For 10 crystals of space group Cmcm, the minimum direct gap and mean nearest-neighbour distance shown below come from calculations with rVV10, run in the unnamed plane-wave code.

| crystal | minimum direct gap (eV) | mean nearest-neighbour distance (Å) |
|---|---|---|
| LiC2N3 | 3.964 | 1.365 |
| PbTe | 0.924 | 3.075 |
| CuC2N3 | 2.284 | 1.300 |
| AgCNO | 2.087 | 1.447 |
| SnS | 0.695 | 2.625 |
| ZnS | 1.761 | 2.456 |
| PbS | 1.039 | 2.742 |
| AgC2N3 | 2.971 | 1.341 |
| Pb3SO6 | 2.492 | 1.908 |
| GeS | 1.070 | 2.405 |

- Looking at minimum direct gap alone, LiC2N3 leads with 3.964 eV, and SnS trails with 0.695 eV.
- Where the mean nearest-neighbour distance is larger, the minimum direct gap is mostly smaller.
- The tendency has exceptions, among them LiC2N3 and CuC2N3. Although the mean nearest-neighbour distance of LiC2N3 is larger, at 1.365 Å against 1.300 Å, its minimum direct gap is larger: 3.964 eV against 2.284 eV.
- Split the table in two. The 4 crystals that contain carbon average 2.827 eV in minimum direct gap, the remainder 1.330 eV.
- Along GeS 1.070 eV, SnS 0.695 eV, PbS 1.039 eV, with a single element moving down its group, the minimum direct gap shifts back and forth rather than in one direction.